### Computed density, band gap and lattice parameter a of selected crystals of space group P4/nmm that contain lead

The following table summarises the density, band gap and lattice parameter a of 7 crystals of space group P4/nmm that contain lead, each calculated with vdW-DF-cx as implemented in SIESTA.

```json
[
  {"crystal": "HfPbN2", "density (g/cm³)": 10.7, "band gap (eV)": 0.6, "a (Å)": 4.0115},
  {"crystal": "MgPbO2", "density (g/cm³)": 6.1, "band gap (eV)": 1.6, "a (Å)": 4.0322},
  {"crystal": "PbIF", "density (g/cm³)": 7.5, "band gap (eV)": 1.6, "a (Å)": 4.2565},
  {"crystal": "LiZrPb2", "density (g/cm³)": 9.4, "band gap (eV)": 0.0, "a (Å)": 4.3014},
  {"crystal": "ZrCuPb2", "density (g/cm³)": 11.0, "band gap (eV)": 0.0, "a (Å)": 4.3576},
  {"crystal": "ZrPdPb2", "density (g/cm³)": 11.4, "band gap (eV)": 0.0, "a (Å)": 4.4456},
  {"crystal": "ZrAuPb2", "density (g/cm³)": 12.6, "band gap (eV)": 0.0, "a (Å)": 4.4751}
]
```

At the two ends of the range in lattice parameter a are ZrAuPb2, with 4.4751 Å, and HfPbN2, with 4.0115 Å. In most cases, a higher density goes together with a larger lattice parameter a. The trend does not hold for HfPbN2 and PbIF. Although HfPbN2 has the higher density of the two (10.7 g/cm³ against 7.5 g/cm³), its lattice parameter a is smaller than that of PbIF (4.0115 Å against 4.2565 Å). For the 4 crystals that contain zirconium, the mean lattice parameter a comes to 4.3949 Å. The other crystals give a mean of 4.1001 Å.